### Calculated electron affinity and minimum direct gap for films with (11-20) faces

Here you find 10 films with (11-20) faces, each with its electron affinity and minimum direct gap. These numbers come from HSE06+D3(BJ) calculations run in VASP. The atomic positions and cell shapes were relaxed with PBEsol first.

| crystal | crystal structure | film | electron affinity (eV) | minimum direct gap (eV) |
|---|---|---|---|---|
| GaInSb2(11-20) | R3m | 6.7 Å | 4.41 | 0.92 |
| AlGa2InSb4(11-20) | P3m1 | 8.8 Å | 3.70 | 1.80 |
| Al2PN(11-20) | R3m | 8.6 Å | 4.00 | 1.80 |
| SrCaO2(11-20) | P-6m2 | 8.5 Å | 1.26 | 1.90 |
| AlGaPN(11-20) | P3m1 | 5.2 Å | 3.96 | 2.23 |
| CdHgTeSe(11-20) | R3m | 4.5 Å | 3.55 | 2.25 |
| AlGaSbP(11-20) | P3m1 | 4.1 Å | 3.62 | 2.38 |
| AlTlAsP(11-20) | P3m1 | 4.1 Å | 3.56 | 2.61 |
| CdZnS2(11-20) | P3m1 | 7.9 Å | 3.48 | 3.32 |
| MgO(11-20) | wurtzite | 9.9 Å | 2.15 | 4.64 |

On the whole, a larger electron affinity tends to come with a smaller minimum direct gap. AlTlAsP(11-20) and SrCaO2(11-20) go against this tendency. With an electron affinity of 3.56 eV, AlTlAsP(11-20) is above SrCaO2(11-20) (1.26 eV), while the minimum direct gap of AlTlAsP(11-20), 2.61 eV, is larger than that of SrCaO2(11-20), 1.90 eV.